For this exercise we calculated the density, mean nearest-neighbour distance and minimum direct gap of 7 crystals that contain oxygen with BLYP, using SIESTA, and collected the results in the table. Mind that the mean atomic mass was not calculated in the same sense as the other columns: it is fixed by the chemical formula.

| crystal | structure | mean atomic mass (u) | density (g/cm³) | mean nearest-neighbour distance (Å) | minimum direct gap (eV) |
|---|---|---|---|---|---|
| HfO2 | I4_1/amd | 70 | 8.0 | 2.088 | 4.5 |
| HfO2 | P2_1/c | 70 | 9.6 | 2.097 | 4.0 |
| HfTi2Pb3O9 | Cmmm | 69 | 8.4 | 2.143 | 2.3 |
| WSnO5 | I4mm | 55 | 4.6 | 1.889 | 1.5 |
| Ca2HfSnO6 | Amm2 | 47 | 5.4 | 2.128 | 2.5 |
| SnHClO | Pmm2 | 43 | 3.7 | 1.840 | 1.6 |
| KNbO3 | cubic perovskite | 36 | 4.4 | 2.201 | 2.1 |

The minimum direct gap ranges from 1.5 eV for WSnO5 to 4.5 eV for HfO2 (I4_1/amd). Compare the density with the minimum direct gap: where one is higher, the other is usually larger too. Compare HfO2 (P2_1/c) with HfO2 (I4_1/amd). Although HfO2 (P2_1/c) has the higher density of the two (9.6 g/cm³ against 8.0 g/cm³), its minimum direct gap of 4.0 eV is smaller than the 4.5 eV of HfO2 (I4_1/amd).